# The volume per atom and density of crystals of space group P3m1

Here we compare 9 crystals of space group P3m1 by their volume per atom and density. The values are not measured but calculated, with MACE-MPA-0 in MACE. The mean atomic mass is not a result of the calculations. It follows directly from the chemical formula. Whether all of these crystals can be made is not something calculations of this sort can settle. Some of them exist only on paper.

\begin{tabular}{lrrr}
\hline
crystal & mean atomic mass (u) & volume per atom (Å³) & density (g/cm³) \\
\hline
MoSi3C4 & 29 & 11.060 & 4.284 \\
Nb3Al3C4 & 41 & 12.685 & 5.337 \\
Al7Co4Cu3 & 44 & 13.013 & 5.608 \\
ScGaIn2N4 & 50 & 14.579 & 5.700 \\
NbMo2CN2 & 54 & 10.479 & 8.579 \\
SiGe2 & 58 & 22.470 & 4.270 \\
AlCoRh & 63 & 13.112 & 7.971 \\
Hf2NbSiC4 & 66 & 14.360 & 7.603 \\
SrCd2SbP & 93 & 27.860 & 5.545 \\
\hline
\end{tabular}

The volume per atom ranges from 10.479 Å³ for NbMo2CN2 to 27.860 Å³ for SrCd2SbP. Crystals with a higher mean atomic mass mostly have a larger volume per atom as well. Compare NbMo2CN2 with Nb3Al3C4. The mean atomic mass of NbMo2CN2 is 54 u, that of Nb3Al3C4 41 u, and yet the volume per atom of NbMo2CN2 (10.479 Å³) is smaller than that of Nb3Al3C4 (12.685 Å³). Another counter-example is provided by AlCoRh and ScGaIn2N4. Of the two, AlCoRh has the higher mean atomic mass (63 u against 50 u), but its volume per atom (13.112 Å³) is smaller than that of ScGaIn2N4 (14.579 Å³). If we separate the 4 crystals that contain carbon from the rest, we find a mean volume per atom of 12.146 Å³ for them and of 18.207 Å³ for the others.